We ran CHGNet 0.3.0 calculations in the chgnet package for 9 films that contain iron and report their mean nearest-neighbour distance and surface energy in the following table.

| crystal | crystal structure | film | mean nearest-neighbour distance (Å) | surface energy (J/m²) |
|---|---|---|---|---|
| FeTe(10-10) | NiAs type | 14.3 Å | 2.5775 | 0.33 |
| AlFe(110) | CsCl type | 6.2 Å | 2.4859 | 1.32 |
| FeCu(11-20) | R-3m | 8.7 Å | 2.4764 | 1.44 |
| FeSe(10-10) | NiAs type | 13.3 Å | 2.5091 | 0.34 |
| MnFe6(001) | C2/m | 11.3 Å | 2.4032 | 1.64 |
| BaFe2As2(101) | I4/mmm | 11.3 Å | 2.5033 | 0.54 |
| Fe3Co2(0001) | R-3m | 12.3 Å | 2.3890 | 1.56 |
| FeCo3(110) | P4/mmm | 5.3 Å | 2.4411 | 1.64 |
| Fe3Sn(110) | Fm-3m | 4.2 Å | 2.4576 | 0.66 |

In most cases, the crystal with the higher surface energy has the smaller mean nearest-neighbour distance. Against the tendency, the mean nearest-neighbour distance of FeCo3(110) is larger than that of Fe3Co2(0001) (2.4411 Å against 2.3890 Å), even though FeCo3(110) has the higher surface energy (1.64 J/m² against 1.56 J/m²).